For 10 crystals that contain aluminium, the effective electron mass and band gap were calculated with PBE using SIESTA, and the results are collected in the following table. The crystal structures used here had been relaxed beforehand with PBEsol. The mean atomic mass listed in the table is obtained from the formula, not from the calculations.

```
crystal              electron mass (mₑ)  mean atomic mass (u)  band gap (eV)
TaAlO4 (C2/m)                      1.19                 45.32          4.044
ScAl2BiO6 (R32)                    0.47                 40.39          2.425
ScAlO3 (P3m1)                      0.46                 23.99          3.568
MgAl2O4 (spinel)                   0.43                 20.32          5.323
Sc2AlInO6 (Cm)                     0.40                 32.77          2.924
MgAl2Se2S2 (I4_1md)                0.36                 42.90          1.927
LaAl2BiO6 (R32)                    0.32                 49.78          2.678
Al3InCd2O8 (Cm)                    0.28                 39.18          1.218
AlInO3 (R32)                       0.26                 37.96          2.516
AlGa4SbAs4 (Cm)                    0.04                 72.73          0.503
```

Among all entries, the largest band gap is found for MgAl2O4 and the smallest band gap for AlGa4SbAs4, with values of 5.323 eV and 0.503 eV respectively. Sorting the crystals by effective electron mass reveals a general tendency for the band gap to be larger where the effective electron mass is larger. The trend does not hold for every pair. For ScAl2BiO6 the effective electron mass is 0.47 mₑ, larger than the 0.40 mₑ of Sc2AlInO6, but the band gap of ScAl2BiO6 is 2.425 eV, which is smaller than the 2.924 eV found for Sc2AlInO6.